Below are the volume per atom, density, density of states near the Fermi level and band gap of 7 crystals of four elements, all calculated with HISS in the unnamed plane-wave code.

| crystal | volume per atom (Å³) | density (g/cm³) | DOS within 0.2 eV of the Fermi level (states/eV per atom) | band gap (eV) |
|---|---|---|---|---|
| In2Ag2SnSb (P-4m2) | 25.03 | 7.583 | 0.3 | 0.0 |
| Sr2NiCuAs2 (P-6m2) | 21.86 | 5.663 | 0.2 | 0.0 |
| Gd4BiSbO4 (P4/mmm) | 20.58 | 8.260 | 0.1 | 0.0 |
| Ti2W2SiGe (P4mm) | 15.56 | 10.032 | 0.5 | 0.0 |
| Ti2VMoN2 (Imm2) | 11.52 | 6.500 | 0.3 | 0.0 |
| HfTaCN (R3m) | 11.27 | 14.204 | 0.2 | 0.0 |
| TiNb2CN2 (I4/mmm) | 10.35 | 7.317 | 0.3 | 0.0 |

Of all the crystals here, In2Ag2SnSb has the largest volume per atom (25.03 Å³) and TiNb2CN2 the smallest (10.35 Å³). The density and the volume per atom don't seem to be related in any clear way here. To get the density, I divide the mean atomic mass (in u) by the volume per atom (in Å³) and multiply by 1.6605, which gives g/cm³. A mean volume per atom of 11.05 Å³ holds for the 3 crystals that contain nitrogen, compared with 20.76 Å³ for the others.